## The net spin moment per atom, volume per atom and formation energy of crystals that contain rhenium from calculations

In this section we compare 14 crystals that contain rhenium. With PBE+U in VASP 6.6.1, we calculate their net spin moment per atom, volume per atom and formation energy, which the table lists.

| crystal | net moment per atom (μB) | volume per atom (Å³) | formation energy (eV/atom) |
|---|---|---|---|
| V2OsReO8 (P2_1/m) | 0.25 | 10.89 | -2.08 |
| CrReO4 (C2/m) | 0.47 | 10.75 | -2.14 |
| VRePb2O6 (C2/m) | 0.20 | 13.12 | -1.88 |
| Ca2MnReO6 (P2_1/c) | 0.40 | 12.26 | -2.67 |
| Mn2Re2O7 (I4_1/amd) | 0.00 | 12.10 | -1.89 |
| RbVRe2O8 (P-3m1) | 0.17 | 19.17 | -2.18 |
| EuY2ReC7 (Cmcm) | 0.72 | 13.07 | 0.47 |
| Gd2Re2Br2O7 (C2/m) | 1.14 | 14.61 | -2.49 |
| Mn2ReO6 (P4_2/mnm) | 1.00 | 11.32 | -2.01 |
| V2ReO6 (P4_2/mnm) | 0.56 | 11.06 | -2.32 |
| Sr4Co3ReO12 (P4/mmm) | 0.10 | 12.29 | -2.30 |
| EuRe4Ge2 (Pnnm) | 0.98 | 17.89 | -0.11 |
| Cd2CoReO6 (P2_1/c) | 0.20 | 11.83 | -1.59 |
| Mn2FeReO6 (P2_1/c) | 0.00 | 11.24 | -1.90 |

Of all the crystals here, RbVRe2O8 shows the largest volume per atom, at 19.17 Å³, while CrReO4 shows the smallest volume per atom, at 10.75 Å³. In this table, the volume per atom and the formation energy show no clear relation. VRePb2O6 and EuY2ReC7 have nearly the same volume per atom (13.12 Å³ and 13.07 Å³), but their formation energies differ clearly (-1.88 eV/atom and 0.47 eV/atom).

Whether all of these crystals can be made is a question these calculations do not answer, and some of them exist only on paper.